# Minimum optical phonon frequency and formation energy of crystals that contain beryllium

Calculated minimum optical phonon frequency and formation energy of 6 crystals that contain beryllium. Method PET-OMat-S, program UPET.

```
crystal     structure  min. optical phonon at Γ (cm⁻¹)  formation energy (eV/atom)
BeCdSeS           R3m                             83.5                      −0.587
Be12Ni         I4/mmm                             95.8                      −0.044
Be3BiN           Pmmm                             94.8                       0.027
BeHgS2           P3m1                             64.0                      −0.444
Be3Cd2TeS4        R3m                             29.5                      −0.591
Be3GeC2      P6_3/mmc                           −279.5                       0.477
```

In this table, formation energy does not follow minimum optical phonon frequency in any clear way. The highest formation energy belongs to Be3GeC2 at 0.477 eV/atom, the lowest formation energy to Be3Cd2TeS4 at −0.591 eV/atom. Negative values below are imaginary phonon frequencies and indicate that this form of the structure is not stable.